I calculated the shear modulus, elastic constant C33, longitudinal speed of sound and formation energy of 14 crystals that contain lithium with SevenNet-0, using SevenNet 0.13.0, and collected the results in the table below.

| crystal | shear modulus (GPa) | C33 (GPa) | longitudinal speed of sound (km/s) | formation energy (eV/atom) |
|---|---|---|---|---|
| LiRuN (P6_3mc) | 12.4 | 30 | 3.4 | −0.1300 |
| LiErAg2 (P4/mmm) | 18.3 | 79 | 3.2 | −0.2268 |
| LiGa2 (P6/mmm) | 9.5 | 48 | 3.3 | −0.2753 |
| Li2HgSiTe4 (I-42m) | 8.8 | 28 | 2.7 | −0.4609 |
| Li3LaSeC (P3m1) | 36.2 | 108 | 4.9 | −0.5456 |
| LiLuRhSb (F-43m) | 20.9 | 121 | 3.9 | −0.7925 |
| LiAgO (P4/mmm) | 35.5 | 295 | 4.6 | −0.9361 |
| LiAgO (I4/mmm) | 21.4 | 79 | 3.9 | −1.0355 |
| LiGa2AgO4 (P3m1) | 23.1 | 145 | 4.8 | −1.4209 |
| LiInSn2O6 (R3) | 51.2 | 151 | 5.5 | −1.7241 |
| LiAgF2 (P4/mmm) | 10.2 | 90 | 3.8 | −1.7802 |
| Li2Ta2PbO7 (I4/mmm) | 68.4 | 91 | 5.1 | −2.4803 |
| SrLi2MgP2O8 (P-3) | 46.6 | 136 | 6.6 | −2.6663 |
| Li2SnF6 (P-31m) | 33.5 | 99 | 5.0 | −2.7206 |

As a rule, the longitudinal speed of sound is higher where the shear modulus is higher, though not in every case. Compare LiErAg2 with LiAgF2. With 18.3 GPa against 10.2 GPa, LiErAg2 has a higher shear modulus, yet its longitudinal speed of sound of 3.2 km/s is lower than the 3.8 km/s of LiAgF2. The tendency likewise fails for Li2Ta2PbO7 against SrLi2MgP2O8. The shear modulus is higher for Li2Ta2PbO7 (68.4 GPa) than for SrLi2MgP2O8 (46.6 GPa), while the longitudinal speed of sound is lower for Li2Ta2PbO7 (5.1 km/s) than for SrLi2MgP2O8 (6.6 km/s). Of the crystals in the table, 6 contain oxygen. Their mean longitudinal speed of sound is 5.1 km/s, while the others average 3.8 km/s.